We calculate the effective hole mass and minimum direct gap of 8 single layers. We use r2SCAN and run the calculations in GPAW 26.7.0. The table below shows the results. rev-vdW-DF2 provides the relaxed structures. The calculations here start from them.

| crystal | hole mass (mₑ) | minimum direct gap (eV) |
|---|---|---|
| LiSbO2 | 0.726 | 3.31 |
| W2TeSe3 | 0.462 | 1.58 |
| ScGe2SbS5 | 0.437 | 0.97 |
| WS2 | 0.411 | 2.02 |
| ScGe2SbSe5 | 0.374 | 0.89 |
| Sn4SeS3 | 0.230 | 1.35 |
| Pb2TeSe | 0.141 | 1.18 |
| Ge2TeSe | 0.105 | 0.79 |

The effective hole mass ranges from 0.105 mₑ for Ge2TeSe to 0.726 mₑ for LiSbO2. The minimum direct gap and the effective hole mass tend to rise together. A larger minimum direct gap usually goes with a larger effective hole mass. An exception is Sn4SeS3 against ScGe2SbS5: Sn4SeS3 has the larger minimum direct gap of the two (1.35 eV against 0.97 eV), yet its effective hole mass of 0.230 mₑ is smaller than that of ScGe2SbS5 (0.437 mₑ). The mean effective hole mass is 0.262 mₑ for the 5 crystals that contain selenium and 0.525 mₑ for all others.